## Calculated band gap and effective hole mass of crystals of three elements

The table below lists the band gap and effective hole mass of 15 crystals of three elements, all calculated with BLYP in SIESTA 5.4.2.

```
crystal	band gap (eV)	hole mass (mₑ)
YTaO4 (P2/c)	3.9	2.10
SiGeO4 (P2_1)	3.5	2.92
Cs2HI (P4/mbm)	3.2	4.12
Sr2ZrO4 (I4/mmm)	3.1	1.54
Cs2IF (P4/mbm)	3.0	0.89
La2PbO4 (Cmcm)	2.7	1.36
LiTaO3 (P4/mbm)	2.3	1.75
MgZrN2 (P3m1)	2.2	0.55
LiMgP (P4/nmm)	1.8	0.61
TaAgO3 (cubic perovskite)	1.8	1.67
Be4CdS5 (R3m)	1.7	0.74
Sc2C3N6 (C2/m)	1.7	1.20
Li2AgH3 (C2/m)	1.3	0.22
Hf4SeS7 (R3m)	0.6	0.56
Zr4SeS7 (R3m)	0.4	0.56
```

The band gap follows the effective hole mass fairly well here. In most pairs of crystals, the one with the larger effective hole mass also has the larger band gap. Not every pair follows this pattern. Compare TaAgO3 and Cs2IF: TaAgO3 has the larger effective hole mass, 1.67 mₑ to 0.89 mₑ, and still its band gap, 1.8 eV, is smaller than the 3.0 eV of Cs2IF. The mean effective hole mass is 0.62 mₑ for the 3 crystals that contain sulfur and 1.58 mₑ for all other crystals in the table.